**Crystals that contain manganese and their calculated elastic constant C44 and minimum optical phonon frequency**

We list 12 crystals that contain manganese in the table below. Each row shows the elastic constant C44 and minimum optical phonon frequency of one crystal. These values were computed with LDA in the unnamed code.

| crystal | structure | C44 (GPa) | min. optical phonon at Γ (cm⁻¹) |
|---|---|---|---|
| Mn4Co3Ni | P4/mmm | 137.7 | 113.60 |
| Mn2FeNi | P4/mmm | 238.7 | -68.19 |
| La2MnCoO6 | Fm-3m | 100.2 | -141.06 |
| Mn4FeCo3 | P4/mmm | 160.8 | 124.11 |
| Mn6ZnGeC2 | P4/mmm | 91.0 | 120.77 |
| MnZnS2 | P4/mmm | 39.9 | 75.67 |
| Mn6NiIrN2 | P4/mmm | 141.6 | -92.86 |
| MnCoRhGe | F-43m | 111.9 | 208.03 |
| Mn3Ge2Sn | P6/mmm | 88.6 | 100.62 |
| Mn4Co3Pt | P4/mmm | 136.0 | 87.19 |
| Mn3Ge2Pb | P6/mmm | 86.2 | 80.26 |
| La2MnFeO6 | Fm-3m | 93.2 | -125.02 |

No clear link between the minimum optical phonon frequency and the elastic constant C44 appears in this table. No crystal in the table has an elastic constant C44 above that of Mn2FeNi, which is 238.7 GPa. None has an elastic constant C44 below that of MnZnS2, which is 39.9 GPa. 3 crystals in the table contain nickel. Their mean elastic constant C44 is 172.7 GPa. The mean for the other crystals is 100.9 GPa.

A negative number in the phonon table does not describe a real vibration. It stands for an imaginary frequency. An imaginary frequency indicates that this form of the structure is not stable.